Calculated band gaps of crystals with the cubic perovskite structure

For 7 crystals with the cubic perovskite structure, the table gives the band gaps as calculated with PBEsol in FLEUR. A relaxation with LDA provides the crystal structures for these calculations. Unlike the other values, the mean atomic mass follows directly from the formula.

```
crystal,mean atomic mass (u),band gap (eV)
CsPbBr3,115.96,1.2
PbGeO3,65.57,0.0
RbMgF3,33.35,7.6
SrTiO3,36.70,1.9
SiPbO3,56.66,1.8
PbTiO3,60.61,1.5
RbCuF3,41.20,0.0
```

In most cases, a larger band gap goes together with a lower mean atomic mass. Compare PbTiO3 with RbCuF3: PbTiO3 has the larger band gap, 1.5 eV against 0.0 eV, while its mean atomic mass of 60.61 u is higher than the 41.20 u of RbCuF3.